## Minimum direct gaps of crystals of space group P-43m

Take 12 crystals of space group P-43m. Their minimum direct gaps were worked out with WC in FLEUR MaX-R8.1, and that is what the table shows. Before any of this, the structures had been relaxed with a different method, r2SCAN. Keep in mind that the mean atomic mass is fixed by the formula and isn't calculated.

| crystal | minimum direct gap (eV) | mean atomic mass (u) |
|---|---|---|
| Sn3As4 | 0.5 | 93.7 |
| Ga4SbP3 | 0.3 | 61.7 |
| Mg3ZnO4 | 2.7 | 25.3 |
| Cu4ICl3 | 0.5 | 60.9 |
| Si3As4 | 0.5 | 54.8 |
| Mg3ZnSe4 | 2.0 | 56.8 |
| AlGa3P4 | 1.5 | 45.0 |
| Zn3CdS4 | 1.6 | 54.6 |
| Zn3BeS4 | 2.7 | 41.7 |
| Ga4AsP3 | 1.2 | 55.8 |
| AlGa3Sb4 | 0.2 | 90.4 |
| MgZn3S4 | 2.2 | 43.6 |

Looking across the table, a larger minimum direct gap tends to come with a lower mean atomic mass. The tendency does not hold for every pair. Sn3As4 has the larger minimum direct gap (0.5 eV against 0.3 eV for Ga4SbP3), yet its mean atomic mass of 93.7 u is higher than that of Ga4SbP3, at 61.7 u. The mean minimum direct gap is 2.2 eV for the 5 crystals that contain zinc and 0.7 eV for all the rest.